# Calculated formation energy and mean nearest-neighbour distance of crystals that contain vanadium

For 14 crystals that contain vanadium, the formation energy and mean nearest-neighbour distance were calculated with HSE06 in the unnamed code and are given in the table.

```
crystal   structure  formation energy (eV/atom)  mean nearest-neighbour distance (Å)
ZrNbV4           Cm                      0.0134                                 2.56
V6SnPb         Pm-3                     -0.0045                                 2.52
Nb5VNi2       P-4m2                     -0.0191                                 2.55
V7Ni         I4/mmm                     -0.0515                                 2.51
NbV5Ni2       P-4m2                     -0.0822                                 2.39
V2Sn         I4/mmm                     -0.1517                                 2.61
V12AlSn3       Fm-3                     -0.1614                                 2.45
VPt       CsCl type                     -0.5810                                 2.71
V3Ir4W         Imm2                     -0.5840                                 2.49
Nb4V2C3       P-3m1                     -0.5995                                 2.11
V4C3O          R-3m                     -0.8831                                 2.03
Ta2NbVN4       Pmm2                     -1.2562                                 2.16
BiVO4        I4_1/a                     -1.9511                                 1.83
Ti3VO8         Immm                     -3.0304                                 1.92
```

As a tendency, the formation energy increases with the mean nearest-neighbour distance. VPt has a larger mean nearest-neighbour distance than V6SnPb, 2.71 Å against 2.52 Å. Its formation energy is nevertheless lower, -0.5810 eV/atom against -0.0045 eV/atom. For the 3 crystals that contain oxygen, the mean formation energy is -1.9549 eV/atom, against -0.3162 eV/atom for the rest.